Here we look at 6 films with (101) faces that contain sulfur. Their work function, mean nearest-neighbour distance and band gap were calculated with PBEsol, using the unnamed plane-wave code, and are given in the table.

```
crystal        crystal structure                    film  work function (eV)  mean nearest-neighbour distance (Å)  band gap (eV)
TlNi2TeS(101)                  –  7 Å, Te at the surface               4.363                               2.3690           0.00
TlNi2SeS(101)                  –  7 Å, Se at the surface               4.420                               2.3408           0.00
TlNi2S2(101)              I4/mmm                   3.6 Å               4.641                               2.3034           0.00
V5S4(101)                   I4/m                  11.8 Å               3.798                               2.2966           0.00
TlNi2SO(101)                   –   7 Å, O at the surface               4.655                               2.1224           0.00
Cu2PS4(101)                I-42m                  13.8 Å               5.691                               2.1034           0.00
```

The largest mean nearest-neighbour distance we found belongs to TlNi2TeS(101), at 2.3690 Å. The smallest belongs to Cu2PS4(101), at 2.1034 Å. In general, the work function goes down as the mean nearest-neighbour distance goes up, although not in every case. This does not hold for TlNi2SeS(101) and V5S4(101), though: the mean nearest-neighbour distance of TlNi2SeS(101) is larger (2.3408 Å compared with 2.2966 Å), yet its work function is larger than that of V5S4(101) (4.420 eV compared with 3.798 eV).